# Computed distance to the site's neighbours and substitution energy of antimony-doped crystals

The distance to the site's neighbours and substitution energy given here for 14 antimony-doped crystals were obtained by calculation, using PBE as implemented in GPAW.

| crystal | crystal structure | defect | mean distance to neighbours (Å) | substitution energy (eV) |
|---|---|---|---|---|
| BeSnAs2 | R3m | Sb-doped, cell of 28 atoms | 2.68 | 0.9 |
| Si2Ge3Sn | P3m1 | Sb-doped, cell of 24 atoms | 2.76 | 0.7 |
| Si5Ge | P-3m1 | Sb-doped, cell of 36 atoms | 2.58 | 1.1 |
| Ge2Sn | P-3m1 | Sb-doped, cell of 24 atoms | 2.79 | 0.1 |
| Si7Ge3 | Cm | Sb-doped, cell of 30 atoms | 2.60 | 0.9 |
| Si2Ge5Sn | P3m1 | Sb-doped, cell of 32 atoms | 2.64 | 0.4 |
| PdSe2 | Pa-3 | Sb-doped, cell of 24 atoms | 2.66 | -0.4 |
| GeSn2C | P3m1 | Sb-doped, cell of 36 atoms | 2.78 | 0.6 |
| BeGeAs2 | R3m | Sb-doped, cell of 28 atoms | 2.67 | 1.0 |
| BaSi2 | P4_132 | Sb-doped, cell of 24 atoms | 2.75 | 0.0 |
| Mg2ZnCdS4 | I-42m | Sb-doped, +1.2% biaxial strain in the (001) plane, cell of 32 atoms | 2.73 | 3.4 |
| Ge4Se3S | – | Sb-doped, sheet, cell of 32 atoms | 2.82 | 1.6 |
| KNaLi2Se2 | P4mm | Sb-doped, cell of 24 atoms | 2.85 | 3.1 |
| SiGe | R3m | Sb-doped, cell of 42 atoms | 2.63 | 1.0 |

The substitution energy does not follow the distance to the site's neighbours in any clear way here. Sb-doped KNaLi2Se2 has the largest distance to the site's neighbours in this set, 2.85 Å, while Sb-doped Si5Ge has the smallest, 2.58 Å.